## Calculated work function and surface energy for films that contain hafnium

We ran PBE calculations in VASP 6.6.1 for 13 films that contain hafnium. The table shows the resulting work function and surface energy.

<table>
<tr><th>crystal</th><th>crystal structure</th><th>film</th><th>work function (eV)</th><th>surface energy (J/m²)</th></tr>
<tr><td>HfTiSi2(110)</td><td>P2_1/m</td><td>9.0 Å</td><td>3.4</td><td>2.078</td></tr>
<tr><td>HfNbC2(11-20)</td><td>P-6m2</td><td>6.4 Å</td><td>3.7</td><td>3.294</td></tr>
<tr><td>HfN(001)</td><td>rock salt</td><td>9.1 Å</td><td>2.3</td><td>1.531</td></tr>
<tr><td>HfIrSi2(100)</td><td>Pmn2_1</td><td>12.1 Å</td><td>4.5</td><td>1.417</td></tr>
<tr><td>HfOs2(10-10)</td><td>P6_3/mmc</td><td>13.5 Å</td><td>4.1</td><td>2.815</td></tr>
<tr><td>Hf4CN(010)</td><td>Cmmm</td><td>3.8 Å</td><td>3.7</td><td>2.108</td></tr>
<tr><td>HfSi(11-20)</td><td>NiAs type</td><td>3.7 Å</td><td>4.8</td><td>1.450</td></tr>
<tr><td>ZrHfNbN3(100)</td><td>P2_1/m</td><td>16.7 Å</td><td>4.2</td><td>2.369</td></tr>
<tr><td>Hf2Ti2CN(010)</td><td>Cmmm</td><td>3.8 Å</td><td>3.6</td><td>2.374</td></tr>
<tr><td>ZrHf4N5(010)</td><td>Immm</td><td>4.5 Å</td><td>2.8</td><td>1.469</td></tr>
<tr><td>Hf3NbN4(100)</td><td>C2/m</td><td>15.5 Å</td><td>4.0</td><td>2.549</td></tr>
<tr><td>HfTiN2(10-10)</td><td>P-3m1</td><td>5.3 Å</td><td>3.9</td><td>1.549</td></tr>
<tr><td>HfTa2C3(10-10)</td><td>P-3m1</td><td>8.3 Å</td><td>4.5</td><td>3.623</td></tr>
</table>

HfSi(11-20) has the largest work function here (4.8 eV). HfN(001) has the smallest (2.3 eV). We see no clear pattern between surface energy and work function in this set. HfN(001) and HfTiN2(10-10) have nearly the same surface energy, 1.531 J/m² and 1.549 J/m². Their work function differs clearly: 2.3 eV against 3.9 eV.